Here you will find 8 crystals of space group P3m1 that contain tellurium together with their lattice parameter a and bulk modulus. Every value comes from a SevenNet-0+D3(BJ) calculation run in SevenNet.

```
crystal,a (Å),bulk modulus (GPa)
Sb2TeSe,4.19,42
Al4Te2SeS,3.87,34
ZnCdHgTe3,4.49,42
ZnBeCdTe3,4.26,47
GaInTeSe,4.04,25
Bi2TeSe,4.29,45
Ga2In2TeSe3,3.98,28
Cd4TeSeS2,4.29,50
```

At the upper end of the lattice parameter a range is ZnCdHgTe3, with 4.49 Å. At the lower end is Al4Te2SeS, with 3.87 Å. As a rule of thumb for this set, the larger the lattice parameter a, the higher the bulk modulus, with some exceptions. The trend does not hold for ZnCdHgTe3 and ZnBeCdTe3. ZnCdHgTe3 has a larger lattice parameter a than ZnBeCdTe3 (4.49 Å and 4.26 Å). Its bulk modulus of 42 GPa is still lower than the 47 GPa of ZnBeCdTe3. GaInTeSe likewise does not follow the tendency when set against Al4Te2SeS. With 4.04 Å, its lattice parameter a is larger than the 3.87 Å of Al4Te2SeS, while its bulk modulus is lower, at 25 GPa compared with 34 GPa. Of the crystals in the table, 3 contain cadmium. Their mean lattice parameter a is 4.35 Å, while the rest average 4.07 Å.